## Films with (0001) faces and their surface energy, density of states near the Fermi level, work function and maximum atomic spin moment

For 7 films with (0001) faces, the table gives the surface energy, density of states near the Fermi level, work function and maximum atomic spin moment. The calculations used PBEsol as implemented in GPAW.

```
crystal       crystal structure    film  surface energy (J/m²)  DOS within 0.2 eV of the Fermi level (states/eV per atom)  work function (eV)  max. spin moment of an atom (μB)
FeCo2(0001)               P-3m1  18.2 Å                   2.62                                                      1.254               5.223                              2.32
CoNi2(0001)               P-3m1   6.0 Å                   2.19                                                      1.393               4.975                              1.79
Fe3Ge(0001)            P6_3/mmc   4.2 Å                   1.88                                                      1.122               4.831                              2.27
TiCoO3(0001)                R-3   9.2 Å                   0.94                                                      0.692               4.787                              2.54
Fe3Sn(0001)            P6_3/mmc   8.5 Å                   1.69                                                      0.744               4.646                              2.34
VGe2(0001)               P6_222  10.9 Å                   1.77                                                      0.775               4.341                              1.23
VAlO3(0001)                 R-3  18.2 Å                   1.74                                                      0.644               3.451                              1.74
```

The work function ranges from 3.451 eV for VAlO3(0001) to 5.223 eV for FeCo2(0001). The density of states near the Fermi level and the work function tend to rise together. VGe2(0001) and TiCoO3(0001) go against this tendency. The density of states near the Fermi level of VGe2(0001) is higher (0.775 states/eV per atom against 0.692 states/eV per atom), yet its work function is smaller (4.341 eV against 4.787 eV).